### Computed lattice parameter a, Poisson's ratio and shear modulus across crystals of space group P-62m that contain arsenic

For each of 6 crystals of space group P-62m that contain arsenic, the lattice parameter a, Poisson's ratio and shear modulus were calculated with PET-MAD-S 1.6, using UPET, and are entered in the table.

| crystal | a (Å) | Poisson's ratio | shear modulus (GPa) |
|---|---|---|---|
| ScIrAs | 6.5375 | 0.316 | 65 |
| Ca3Ag3AsP2 | 7.0695 | 0.248 | 42 |
| CaCuAs | 6.8273 | 0.241 | 40 |
| Ca3Ag3As2P | 7.1358 | 0.243 | 40 |
| TaAs | 6.4700 | 0.382 | 32 |
| NaScAg2As2 | 6.9341 | 0.287 | 30 |

Ca3Ag3As2P has the largest lattice parameter a, at 7.1358 Å. TaAs has the smallest, at 6.4700 Å. Most crystals with a larger lattice parameter a have a lower Poisson's ratio, but the trend is not strict. The trend fails for Ca3Ag3AsP2 and CaCuAs. Although the lattice parameter a of Ca3Ag3AsP2 is larger (7.0695 Å, against 6.8273 Å), its Poisson's ratio is higher, at 0.248 against 0.241. Averaged over the 3 crystals that contain silver, the lattice parameter a is 7.0465 Å. The remaining crystals average 6.6116 Å.